### Crystals that contain phosphorus: calculated effective electron mass and band gap

We calculated the effective electron mass and band gap of 6 crystals that contain phosphorus with WC, using GPAW 26.7.0, and the results are collected in the table. For the structures themselves we relied on a previous relaxation with PBE. The mean atomic mass is not a calculated result. It follows directly from the formula.

```
crystal        structure  mean atomic mass (u)  electron mass (mₑ)  band gap (eV)
BaNa2MgPNO8           P3                    27               0.607            4.4
Cs3GaP2             C2/c                    88               0.329            1.1
K3GaP2              C2/c                    41               0.328            1.2
Ag10P2S8I3Cl          Cm                    76               0.194            1.1
AlGaIn6P8             P1                    65               0.068            0.7
Al2GaIn3As4P2         C2                    69               0.041            0.4
```

No crystal in the table exceeds BaNa2MgPNO8 in effective electron mass, which reaches 0.607 mₑ there, and none falls below Al2GaIn3As4P2, at 0.041 mₑ. As a rule, though not a strict one, the crystals with a larger band gap are also those with a larger effective electron mass. K3GaP2 does not fit this tendency: its band gap is larger than that of Cs3GaP2 (1.2 eV against 1.1 eV), yet its effective electron mass is smaller (0.328 mₑ against 0.329 mₑ).